**Table of density and volume per atom for a set of crystals with the fcc structure**

The table below lists the density and volume per atom of 12 crystals with the fcc structure, as calculated with revPBE+D3(BJ) in the unnamed plane-wave code.

```
crystal,density (g/cm³),volume per atom (Å³)
Ir,22.82,13.99
Pt,21.70,14.93
Au,19.31,16.94
W,19.18,15.92
Hf,13.66,21.70
Rh,12.71,13.45
Pd,12.26,14.42
Tc,11.51,13.99
Ag,10.86,16.49
Cu,9.60,10.99
Y,4.56,32.36
Al,2.90,15.45
```

The values of density and volume per atom do not appear to be related in any systematic way here. For reference, the density follows from dividing the mean atomic mass by the volume per atom. A factor of 1.6605 converts the quotient from u/Å³ to g/cm³. Among all entries, the density is highest for Ir, with 22.82 g/cm³, and lowest for Al, with 2.90 g/cm³.